## Calculated density, lattice parameter b and mean nearest-neighbour distance of crystals of space group P2/m that contain oxygen

The table below lists the density, lattice parameter b and mean nearest-neighbour distance of 15 crystals of space group P2/m that contain oxygen, calculated with SevenNet-l3i5+D3(BJ) in SevenNet. Unlike the other columns, the mean atomic mass is obtained from the formula rather than from the calculations.

```
crystal    density (g/cm³)  mean atomic mass (u)   b (Å)  mean nearest-neighbour distance (Å)
Si3GeO8               4.78                 23.74  2.7366                                1.793
Si2GeSnO8             5.60                 31.29  2.8677                                1.821
ScAlCu2O4             4.83                 32.88  3.0192                                1.882
SiGeSn2O8             6.15                 38.84  3.0202                                1.888
ZrTi3O8               4.50                 30.23  3.0500                                1.980
AlInCu2O4             5.83                 41.61  3.0565                                1.896
HfCd4SiO8             7.68                 56.01  3.0902                                2.046
GeSn3O8               6.59                 46.40  3.1591                                2.003
InAgH4O4              4.76                 29.07  3.4711                                1.242
YAgH4O4               4.15                 26.48  3.6084                                1.255
TaVO5                 5.77                 44.56  3.7197                                1.860
AgSbH4O4              4.70                 29.77  3.7716                                1.258
TaSbO5                6.52                 54.67  3.8464                                1.939
Nb2O5                 4.42                 37.97  3.8960                                1.943
Bi4Te4SO              8.17                139.44  4.1361                                2.874
```

Among these crystals, Bi4Te4SO has the largest mean nearest-neighbour distance, at 2.874 Å, and InAgH4O4 the smallest, at 1.242 Å. In general, a larger mean nearest-neighbour distance goes with a higher mean atomic mass, although the trend is not strict. The comparison of ZrTi3O8 with TaVO5 departs from the trend: the mean nearest-neighbour distance is 1.980 Å for ZrTi3O8 and 1.860 Å for TaVO5, but the mean atomic mass is 30.23 u and 44.56 u, so ZrTi3O8 has the lower value.